Calculated mean nearest-neighbour distance, formation energy and band gap of crystals of space group R-3m that contain chlorine

Using Quantum ESPRESSO 7.5 at the rev-vdW-DF2 level, we have calculated the mean nearest-neighbour distance, formation energy and band gap of 11 crystals of space group R-3m that contain chlorine. The results are collected in the table below.

```
crystal,mean nearest-neighbour distance (Å),formation energy (eV/atom),band gap (eV)
MgCl2,2.51,-2.0717,5.34
CaCl2,2.75,-2.6083,5.10
HfCdCl6,2.49,-1.6304,3.72
BaSnCl4,3.01,-1.9565,3.63
CdCl2,2.66,-1.2288,3.24
SnPbCl4,2.91,-1.2030,2.27
CdPtCl6,2.39,-0.7843,1.62
GePbI2Cl2,2.99,-0.8739,1.19
PdBrCl,2.59,-0.3671,0.00
PdCl2,2.52,-0.3700,0.00
YCl,2.76,-1.6153,0.00
```

For HfCdCl6 and YCl, the formation energy differs only slightly (−1.6304 eV/atom versus −1.6153 eV/atom), while the band gap differs clearly (3.72 eV versus 0.00 eV). In broad terms, the band gap tends to be smaller where the formation energy is higher. Comparing CdPtCl6 with YCl illustrates a departure from the trend. With a formation energy of −0.7843 eV/atom against −1.6153 eV/atom, CdPtCl6 might be expected to follow the pattern, yet its band gap of 1.62 eV is larger than the 0.00 eV found for YCl.